# Calculated values of minimum direct gap and electron affinity for films that contain indium

For 6 films that contain indium, the minimum direct gap and electron affinity were calculated with RPBE+D3(BJ), using PySCF 2.15.1, and are given in the following table. The geometries on which these values rest were obtained by relaxation with PBEsol.

```
crystal         crystal structure                    film  minimum direct gap (eV)  electron affinity (eV)
In2AsN(110)                     –   9 Å, N at the surface                    0.182                    4.53
In2SbAs(110)                    –  9 Å, Sb at the surface                    0.730                    3.66
AlInAs2(11-20)                R3m                  12.5 Å                    1.258                    3.81
InAs(110)                       –  9 Å, As at the surface                    0.949                    3.90
In2AsP(110)                     –   9 Å, P at the surface                    0.994                    4.17
Al3In2P5(100)                Imm2                   8.0 Å                    1.513                    4.06
```

Of all crystals listed, Al3In2P5(100) has the largest minimum direct gap (1.513 eV) and In2AsN(110) the smallest (0.182 eV). Within this table, the minimum direct gap and the electron affinity show no clear relation.